We ran PBEsol calculations in VASP for 9 selenium-doped crystals. The table gives the resulting change in volume per atom and distance to the site's neighbours for each of them.

```json
[
  {"crystal": "GaBP2", "crystal structure": "P3m1", "defect": "Se-doped, +0.5% biaxial strain in the (0001) plane, cell of 36 atoms", "change in volume (%)": 0.13, "mean distance to neighbours (Å)": 2.376},
  {"crystal": "HfTaN2", "crystal structure": "P-6m2", "defect": "Se-doped, cell of 36 atoms", "change in volume (%)": 3.79, "mean distance to neighbours (Å)": 2.429},
  {"crystal": "Te", "crystal structure": "P3_221", "defect": "Se-doped, cell of 27 atoms", "change in volume (%)": -0.90, "mean distance to neighbours (Å)": 2.700},
  {"crystal": "AlGa4N5", "crystal structure": "I-4", "defect": "Se-doped, cell of 30 atoms", "change in volume (%)": 5.92, "mean distance to neighbours (Å)": 2.356},
  {"crystal": "GaIn2Sb2As", "crystal structure": "P3m1", "defect": "Se-doped, cell of 36 atoms", "change in volume (%)": -0.33, "mean distance to neighbours (Å)": 2.697},
  {"crystal": "NaSnSb", "crystal structure": "P6_3mc", "defect": "Se-doped, cell of 24 atoms", "change in volume (%)": -0.55, "mean distance to neighbours (Å)": 3.082},
  {"crystal": "AlAgS2", "crystal structure": "I-42d", "defect": "Se-doped, cell of 32 atoms", "change in volume (%)": 0.93, "mean distance to neighbours (Å)": 2.498},
  {"crystal": "Ga2In4As3P3", "crystal structure": "P3m1", "defect": "Se-doped, cell of 36 atoms", "change in volume (%)": 1.34, "mean distance to neighbours (Å)": 2.665},
  {"crystal": "ZnS", "crystal structure": "P6_3mc", "defect": "Se-doped, cell of 48 atoms", "change in volume (%)": 0.65, "mean distance to neighbours (Å)": 2.413}
]
```

At the top of the range, the change in volume per atom of Se-doped AlGa4N5 is largest, at 5.92 %. At the bottom sits Se-doped Te, with -0.90 %. Sorting the table by change in volume per atom shows that the distance to the site's neighbours mostly goes the other way, so a larger change in volume per atom tends to go with a smaller distance to the site's neighbours. Not every crystal fits, though. Se-doped Ga2In4As3P3 has a change in volume per atom of 1.34 % against 0.13 % for Se-doped GaBP2, but its distance to the site's neighbours, at 2.665 Å, is larger than the 2.376 Å of Se-doped GaBP2.